Calculations with PBEsol in VASP provide the density and mean nearest-neighbour distance of the 13 crystals of space group I4/mmm that contain antimony compiled below. The mean atomic mass requires no calculation, since it is fixed by the chemical formula.

| crystal | mean atomic mass (u) | density (g/cm³) | mean nearest-neighbour distance (Å) |
|---|---|---|---|
| K2SrSb2O7 | 43.44 | 5.05 | 2.138 |
| Mg4Sb2O | 50.96 | 4.43 | 2.384 |
| Sb2SeO2 | 70.90 | 7.13 | 2.427 |
| Ce2SbO2 | 86.80 | 7.40 | 2.526 |
| Ca4Sb2O | 59.98 | 4.00 | 2.658 |
| Li3Sb | 35.65 | 3.46 | 2.810 |
| Sr4Sb2O | 87.14 | 4.85 | 2.828 |
| LaReBiSb | 163.97 | 10.91 | 2.979 |
| BaReBiSb | 163.57 | 9.65 | 2.996 |
| Ba4Sb2O | 115.55 | 5.38 | 3.000 |
| AuSb3 | 140.56 | 9.71 | 3.093 |
| Tl4Bi3Sb | 195.78 | 10.97 | 3.341 |
| Cs5Sr2Sb3 | 120.51 | 4.28 | 3.678 |

For the majority of entries, a larger mean nearest-neighbour distance is accompanied by a higher mean atomic mass. The tendency does not hold for Li3Sb relative to Sb2SeO2: with 2.810 Å against 2.427 Å, Li3Sb has the larger mean nearest-neighbour distance, but its mean atomic mass of 35.65 u is lower than that of Sb2SeO2, 70.90 u. The mean nearest-neighbour distance increases monotonically along Mg4Sb2O 2.384 Å, Ca4Sb2O 2.658 Å, Sr4Sb2O 2.828 Å, Ba4Sb2O 3.000 Å, a series in which a single element is replaced by the next one down its group.

Whether each of these crystals can actually be made is not shown by such calculations. Some are known only on paper.